Calculated values of effective electron mass, formation energy and minimum direct gap are reported here for 8 crystals of four elements. They were obtained with SIESTA at the BLYP+D3 level.

```
crystal	electron mass (mₑ)	formation energy (eV/atom)	minimum direct gap (eV)
AlInCu2Te4 (I-4)	0.065	-0.3281	0.52
NaLaMg4Bi4 (P2/m)	0.228	-0.6250	0.56
Al2GaAsP2 (I-4m2)	0.189	-0.7296	1.75
NaLaMg4Sb4 (P2/m)	0.344	-0.7987	0.62
K2Au2I3Cl3 (Fmm2)	0.152	-1.0599	0.32
NaLaMg4P4 (P2/m)	0.452	-1.1305	1.04
Rb2Au2I3Cl3 (Fmm2)	0.152	-1.1530	0.34
Rb2K2Br2O (I4/mmm)	0.371	-2.0136	0.92
```

There is a broad tendency for the minimum direct gap to increase with the effective electron mass: entries with a larger effective electron mass mostly show a larger minimum direct gap. A comparison of NaLaMg4Sb4 and Al2GaAsP2 runs against this tendency. NaLaMg4Sb4 has the larger effective electron mass of the two (0.344 mₑ against 0.189 mₑ), while its minimum direct gap (0.62 eV) is smaller than that of Al2GaAsP2 (1.75 eV).